Calculated band gap and effective hole mass across crystals that contain germanium

Here are 6 crystals that contain germanium with their band gap and effective hole mass. None of these numbers were measured. They come from vdW-DF2 calculations run in SIESTA 5.4.2. The structures themselves were not relaxed here. That was done before, with PBEsol. Unlike the other values, the mean atomic mass is fixed by the formula alone.

```
crystal,structure,band gap (eV),mean atomic mass (u),hole mass (mₑ)
Hf3Ge3N8,R3,1.20,61.82,1.384
Rb4GeS4,P-43m,2.07,60.30,5.545
Si6Ge7Sn,R3,0.79,56.83,0.125
HfGeO4,Pmn2_1,3.64,52.52,3.342
SiGe,Imm2,0.68,50.36,0.144
HfSiGe2O8,C2/m,2.21,39.99,1.656
```

Sort the crystals by band gap, and the effective hole mass mostly climbs along with it. Si6Ge7Sn and SiGe go against the trend. The band gap is 0.79 eV for Si6Ge7Sn and 0.68 eV for SiGe. But the effective hole mass is 0.125 mₑ for Si6Ge7Sn and 0.144 mₑ for SiGe, so it is smaller for Si6Ge7Sn. Rb4GeS4 has the largest effective hole mass in the table, at 5.545 mₑ. Si6Ge7Sn has the smallest, at 0.125 mₑ.